Crystals that contain arsenic: entropy at 298 K and density

Here we have 10 crystals that contain arsenic, and the table gives their entropy at 298 K and density as we calculate them with PET-OMAD-S in UPET.

```
crystal              entropy at 298 K (J/(K·mol of atoms))  density (g/cm³)
Nb2Fe2SbAs (P-4m2)                                    27.9            8.517
GaIn3As4 (P-4m2)                                      38.3            5.522
LuAsO4 (I4_1/amd)                                     22.2            6.654
BaLiAs (P-6m2)                                        37.0            4.612
Y2BiAs (P4/mmm)                                       39.9            7.066
Li4MgZn3As4 (P-43m)                                   29.5            4.316
Al4As3N (P-43m)                                       24.3            3.791
Ba2AsCl (R-3m)                                        47.0            4.511
SnAs (rock salt)                                      44.0            6.906
In2AsP (P3m1)                                         36.1            5.198
```

If we plot entropy at 298 K against density for these crystals, we get no clear pattern. If we scan the density column, Nb2Fe2SbAs comes out on top and Al4As3N ends up at the bottom.